### Crystals of three elements: calculated formation energy, Young's modulus and mean nearest-neighbour distance

The table below lists the formation energy, Young's modulus and mean nearest-neighbour distance of 8 crystals of three elements, all calculated with PET-OMat-S in UPET 0.3.1.

| crystal | formation energy (eV/atom) | Young's modulus (GPa) | mean nearest-neighbour distance (Å) |
|---|---|---|---|
| Li3AuCl4 (I4/mmm) | -1.442 | 27.2 | 2.5790 |
| NaLi5S3 (Imm2) | -1.280 | 46.6 | 2.4529 |
| Ga2CuPt (P4/mmm) | -0.286 | 51.0 | 2.6824 |
| Cu2AuSn3 (P-3m1) | -0.094 | 68.0 | 2.6727 |
| Ca4SiGe7 (R3m) | -0.472 | 90.5 | 2.7274 |
| CuAuPd (P2/c) | -0.062 | 97.7 | 2.6662 |
| Al5Cu4Pt (C2/m) | -0.388 | 159.1 | 2.4791 |
| Co2PtIr (C2/m) | 0.017 | 287.1 | 2.5918 |

- The Young's modulus and the formation energy broadly rise together: a higher Young's modulus usually comes with a higher formation energy.
- A counterexample is Ca4SiGe7, whose Young's modulus (90.5 GPa) is higher than that of Ga2CuPt (51.0 GPa) but whose formation energy (-0.472 eV/atom) is lower than the value for Ga2CuPt (-0.286 eV/atom).
- The mean Young's modulus is 165.7 GPa among the 3 crystals that contain platinum and 66.0 GPa among those that do not.